Computed elastic constant C12 and volume per atom of crystals of three elements

The following values are calculated, not measured: elastic constant C12 and volume per atom for 16 crystals of three elements, obtained with PBEsol in VASP 6.6.1.

| crystal | structure | C12 (GPa) | volume per atom (Å³) |
|---|---|---|---|
| ScB2C2 | P4/mbm | 284 | 8.892 |
| NiPt2W | P4/mmm | 267 | 14.041 |
| VInC2 | P6_3mc | 136 | 13.641 |
| InAlN2 | R3m | 103 | 12.893 |
| Ta2Al3Cu | R-3m | 78 | 14.736 |
| CaAgAs | P6_3/mmc | 72 | 21.688 |
| SnPb2S3 | I4/mmm | 62 | 25.006 |
| AlAuTe2 | I-42d | 48 | 29.488 |
| NaYF4 | R-3m | 46 | 13.739 |
| LuGaIn2 | P4/mmm | 42 | 21.417 |
| LiHgAs | half-Heusler | 39 | 20.555 |
| Ag2ICl | P3m1 | 32 | 29.412 |
| ZnAlPb | P4mm | 29 | 22.067 |
| Na3BiSe4 | I-43m | 16 | 25.661 |
| LiS3I | P6_3 | 9 | 33.334 |
| CsRbI2 | P-3m1 | 8 | 52.121 |

The elastic constant C12 ranges from 8 GPa for CsRbI2 to 284 GPa for ScB2C2. As a rule, though not without exceptions, a larger volume per atom goes together with a lower elastic constant C12 in this table. This does not hold for SnPb2S3 and LiHgAs. Although the volume per atom of SnPb2S3 is larger (25.006 Å³ compared with 20.555 Å³), its elastic constant C12 is higher (62 GPa compared with 39 GPa). Averaged over the 3 crystals that contain iodine, the elastic constant C12 is 16 GPa. For the rest of the table the mean is 94 GPa.